**Formation energy, effective hole mass and band gap across crystals of four elements**

Here are calculated formation energy, effective hole mass and band gap for 16 crystals of four elements. The calculations were done with LDA in Quantum ESPRESSO. The mean atomic mass needs no calculation and follows directly from each formula. LDA usually underestimates band gaps relative to measurement.

| crystal | structure | formation energy (eV/atom) | mean atomic mass (u) | hole mass (mₑ) | band gap (eV) |
|---|---|---|---|---|---|
| LiYS2O8 | Amm2 | -2.416 | 24.0 | 2.5 | 4.960 |
| TaNbB2O8 | I-4m2 | -3.064 | 35.3 | 1.9 | 3.097 |
| KLaZr2O6 | I-42m | -3.559 | 45.6 | 1.2 | 3.813 |
| ScAl2GaN4 | P3m1 | -1.529 | 28.1 | 0.9 | 2.857 |
| Ca2SiGeO6 | Fm-3m | -2.958 | 27.7 | 0.9 | 2.473 |
| Sc3GaIn2N6 | C2/m | -1.151 | 43.2 | 0.6 | 0.445 |
| ZrHfPb2S6 | Pmc2_1 | -1.276 | 87.6 | 0.6 | 0.945 |
| PdPtSe2S2 | P2_1/c | -0.333 | 87.3 | 0.5 | 0.310 |
| YScAl2N4 | Pmm2 | -1.714 | 30.5 | 0.4 | 0.674 |
| K3La2YTe6 | C2/m | -1.448 | 104.1 | 0.4 | 1.251 |
| MgZn4SeS4 | R3m | -0.957 | 49.3 | 0.4 | 1.602 |
| Ba2TaBiO6 | Fm-3m | -2.868 | 76.1 | 0.4 | 2.551 |
| InB2PN2 | P3m1 | -0.293 | 32.6 | 0.4 | 0.490 |
| GaCu2BSe4 | I-4 | -0.280 | 65.4 | 0.3 | 0.967 |
| AlGaIn6N8 | P3m1 | -0.449 | 56.1 | 0.2 | 0.411 |
| Cd6Te3SeS2 | Cm | -0.460 | 100.0 | 0.1 | 0.345 |

On the whole, formation energy falls as effective hole mass rises in this table, with some exceptions. One exception is Sc3GaIn2N6: its effective hole mass is larger than that of Ba2TaBiO6 (0.6 mₑ against 0.4 mₑ), yet its formation energy is higher (-1.151 eV/atom against -2.868 eV/atom).